### Calculated shear modulus, bulk modulus, volume per atom and density for crystals that contain magnesium

Listed below are 9 crystals that contain magnesium together with their shear modulus, bulk modulus, volume per atom and density. The values come from MACE-MPA-0 calculations performed in MACE 0.3.16.

| crystal | structure | shear modulus (GPa) | bulk modulus (GPa) | volume per atom (Å³) | density (g/cm³) |
|---|---|---|---|---|---|
| MgZn3TeS3 | Amm2 | 21 | 56 | 23.130 | 3.986 |
| MgZn2CdSe4 | P3m1 | 19 | 48 | 26.188 | 4.624 |
| Mg2Al2GaInO8 | Pm | 68 | 163 | 10.987 | 4.481 |
| MgHfO3 | Cmce | 71 | 120 | 12.426 | 6.703 |
| Mg3Zn2Se5 | C2/m | 38 | 65 | 20.216 | 4.916 |
| SrLi2MgAsPO8 | P3 | 46 | 87 | 11.603 | 3.677 |
| MgZn3CoO5 | Imm2 | 63 | 161 | 10.094 | 5.912 |
| Mg3CuO4 | Cm | 35 | 129 | 11.281 | 3.688 |
| Mg3Zn2CdSe6 | P31m | 19 | 47 | 26.502 | 4.125 |

Taken as a whole, the entries with a larger volume per atom show a lower bulk modulus in most cases. A case that does not fit is the comparison of Mg2Al2GaInO8 (volume per atom 10.987 Å³, bulk modulus 163 GPa) with MgZn3CoO5 (volume per atom 10.094 Å³, bulk modulus 161 GPa), where the larger volume per atom is accompanied by a higher bulk modulus.

Splitting the table by whether the crystals contain oxygen gives mean volumes per atom of 11.278 Å³ for those 5 and 24.009 Å³ for the rest. The volumes per atom range from 10.094 Å³ for MgZn3CoO5 to 26.502 Å³ for Mg3Zn2CdSe6.